# Calculated minimum optical phonon frequency, bulk modulus, Young's modulus and maximum zone-centre phonon frequency without LO shift of crystals that contain tin

Here we collect 12 crystals that contain tin and their minimum optical phonon frequency, bulk modulus, Young's modulus and maximum zone-centre phonon frequency without LO shift. Every value was calculated with PET-OMAD-S, using UPET 0.3.1.

| crystal | min. optical phonon at Γ (cm⁻¹) | bulk modulus (GPa) | Young's modulus (GPa) | max. phonon at Γ, no LO shift (cm⁻¹) |
|---|---|---|---|---|
| LiMgPdSn (F-43m) | 128.6 | 77 | 90.4 | 344.06 |
| LiSnSb (Cmc2_1) | 43.7 | 36 | 38.2 | 244.19 |
| Zn2SiSnSb4 (I-4) | 50.2 | 51 | 65.3 | 320.04 |
| Cs2Sn2BrCl5 (Cmmm) | -29.8 | 24 | 24.1 | 231.59 |
| Ge7Sn3 (R3m) | 31.9 | 53 | 70.7 | 261.39 |
| BaSrCa2Sn2 (Pmn2_1) | 53.2 | 28 | 43.8 | 176.19 |
| Si5Ge3Sn4 (Cm) | 24.9 | 52 | 64.7 | 465.09 |
| Sn4Te2SeS5 (Cm) | 50.2 | 34 | 48.1 | 294.19 |
| Mg2Sn2As3 (R3m) | 38.0 | 45 | 47.7 | 207.25 |
| Ge4SnSe4S (C2/m) | -76.8 | 58 | 77.6 | 180.93 |
| Si5Sn3 (P-43m) | 59.4 | 64 | 80.0 | 418.33 |
| GeSnTeS (R3m) | 68.7 | 41 | 59.5 | 202.37 |

On the whole, the bulk modulus and the Young's modulus go up together: a higher bulk modulus tends to come with a higher Young's modulus. The trend breaks for LiSnSb and BaSrCa2Sn2. LiSnSb has a bulk modulus of 36 GPa and BaSrCa2Sn2 one of 28 GPa, yet the Young's modulus is 38.2 GPa for LiSnSb and 43.8 GPa for BaSrCa2Sn2, so lower for LiSnSb.

A negative value in the phonon table marks an imaginary frequency, which means the structure is not stable in this form. Calculations like these don't tell us whether all of these crystals can actually be made, and some of them exist only on paper.